For 6 crystals of the Cu3Au type that contain palladium, the elastic constant C12, Young's modulus, lattice parameter a and elastic constant C11 were calculated with PET-MAD-S 1.6 using UPET, and the results are collected in the following table.

```
crystal  C12 (GPa)  Young's modulus (GPa)   a (Å)  C11 (GPa)
Cu3Pd        117.1                 144.39  3.6704      177.2
ScPd3        105.6                 160.20  3.9739      195.6
Cd3Pd         74.2                  65.07  4.2090      105.5
Pd3Sn        107.2                 142.59  4.0045      188.1
LuPd3         96.6                 140.36  4.0519      185.2
LaPd3         76.8                 115.25  4.1980      162.2
```

Among these crystals, the highest elastic constant C11 belongs to ScPd3 (195.6 GPa) and the lowest elastic constant C11 to Cd3Pd (105.5 GPa). Where the elastic constant C11 is higher, the Young's modulus is mostly higher too. An exception to the tendency is found in Pd3Sn and Cu3Pd, where the elastic constant C11 is higher for Pd3Sn (188.1 GPa versus 177.2 GPa) while the Young's modulus of Pd3Sn is lower (142.59 GPa versus 144.39 GPa).